For this table we took 6 crystals of space group P-4m2 that contain phosphorus and ran PBEsol calculations in FLEUR MaX-R8.1 to get their band gaps. Before any of this, the crystal structures had been relaxed with PBE. We did not compute the mean atomic mass. We just read it off the chemical formula.

| crystal | mean atomic mass (u) | band gap (eV) |
|---|---|---|
| GaAlP2 | 39.7 | 1.505 |
| Al2SbP | 51.7 | 0.535 |
| B2SbP | 43.6 | 0.507 |
| In2SbP | 95.6 | 0.000 |
| Cu2PF | 44.3 | 0.000 |
| Ga2SbP | 73.0 | 0.000 |

As a tendency rather than a strict rule, the crystals with the larger band gaps had the lower mean atomic masses. Take Al2SbP and B2SbP. Al2SbP had a larger band gap (0.535 eV vs. 0.507 eV) but a higher mean atomic mass (51.7 u vs. 43.6 u), which went against the trend. Along B2SbP 0.507 eV, Al2SbP 0.535 eV, Ga2SbP 0.000 eV, In2SbP 0.000 eV, where one element moved down a group, the band gap changed direction along the way.